## Mean nearest-neighbour distance and lattice parameter c of crystals of the NiAs type that contain antimony

17 crystals of the NiAs type that contain antimony were calculated with PBE in VASP 6.6.1. The table gives their mean nearest-neighbour distance and lattice parameter c.

| crystal | mean nearest-neighbour distance (Å) | c (Å) |
|---|---|---|
| FeSb | 2.570 | 5.01 |
| NiSb | 2.607 | 5.17 |
| WSb | 2.728 | 5.20 |
| MoSb | 2.730 | 5.24 |
| CrSb | 2.742 | 5.86 |
| MnSb | 2.747 | 5.60 |
| PdSb | 2.782 | 5.69 |
| PtSb | 2.787 | 5.54 |
| TiSb | 2.812 | 6.25 |
| GaSb | 2.911 | 7.08 |
| GeSb | 2.926 | 7.15 |
| NaSb | 2.986 | 5.62 |
| CdSb | 3.058 | 6.11 |
| InSb | 3.086 | 7.45 |
| SnSb | 3.112 | 7.53 |
| TmSb | 3.150 | 7.78 |
| BiSb | 3.219 | 7.83 |

A larger mean nearest-neighbour distance tends to go with a larger lattice parameter c in this set. Counterexample: PtSb, mean nearest-neighbour distance 2.787 Å, lattice parameter c 5.54 Å, against CrSb, mean nearest-neighbour distance 2.742 Å, lattice parameter c 5.86 Å. The mean nearest-neighbour distance is larger for PtSb, the lattice parameter c smaller. BiSb has the largest mean nearest-neighbour distance in the table, 3.219 Å, and FeSb the smallest, 2.570 Å. The series NiSb 2.607 Å, PdSb 2.782 Å, PtSb 2.787 Å shows the mean nearest-neighbour distance rising steadily down the group.